Below are calculated maximum atomic spin moment and degree of spin polarisation near the Fermi level for 11 crystals that contain manganese. The calculations used PW91 and ran in GPAW 26.7.0. The atom positions and cell shapes come from an earlier relaxation with PBE. The mean atomic mass is simply worked out from the chemical formula, not from the calculations.

| crystal | mean atomic mass (u) | max. spin moment of an atom (μB) | degree of spin polarisation (%) |
|---|---|---|---|
| Mn2AlB2 (Cmmm) | 32 | 0.30 | 19.2 |
| KMnP (P4/nmm) | 42 | 1.70 | 44.9 |
| MnMoCS (P-6m2) | 49 | 2.24 | 6.6 |
| MnFe2Ni3 (P2/m) | 57 | 3.09 | 25.3 |
| MnFeNiPd (Pmmm) | 69 | 3.36 | 53.4 |
| MnCoNi3Pd3 (P-4m2) | 76 | 3.71 | 66.4 |
| MnBO3 (R-3c) | 23 | 3.71 | 100.0 |
| MnCoPd3Pt3 (P-4m2) | 127 | 3.73 | 26.8 |
| MnGaCu2Se4 (I-4) | 71 | 3.84 | 99.5 |
| MnIr3N (Pm-3m) | 129 | 3.91 | 5.3 |
| Mn2TeS (R3m) | 67 | 4.24 | 48.4 |

Crystals with a higher mean atomic mass mostly have a larger maximum atomic spin moment as well. The rule is not strict, though. MnMoCS and MnBO3 go against the trend. The mean atomic mass is 49 u for MnMoCS and 23 u for MnBO3. But the maximum atomic spin moment is 2.24 μB for MnMoCS and 3.71 μB for MnBO3, so it is smaller for MnMoCS. Mn2TeS has the largest maximum atomic spin moment in the table, at 4.24 μB. Mn2AlB2 has the smallest, at 0.30 μB.